## Calculated values of band gap, mean nearest-neighbour distance and lattice parameter c for crystals of space group R3c that contain oxygen

Here we gather the calculated band gap, mean nearest-neighbour distance and lattice parameter c of 8 crystals of space group R3c that contain oxygen. Every value was obtained with PBE using CP2K.

\begin{tabular}{lrrr}
\hline
crystal & band gap (eV) & mean nearest-neighbour distance (Å) & c (Å) \\
\hline
TiIrO3 & 0.000 & 2.002 & 15.15 \\
HfCdO3 & 2.329 & 2.095 & 14.42 \\
MgZrO3 & 4.774 & 2.056 & 14.37 \\
MnSnO3 & 0.000 & 2.095 & 14.36 \\
NaTaO3 & 2.675 & 2.057 & 13.66 \\
LiOsO3 & 0.000 & 1.945 & 13.30 \\
LuAlO3 & 5.063 & 1.955 & 12.98 \\
RuBiO3 & 0.000 & 2.140 & 12.74 \\
\hline
\end{tabular}

Knowing the band gap of a crystal in this table tells us little about its mean nearest-neighbour distance, since the two are not related in any evident way.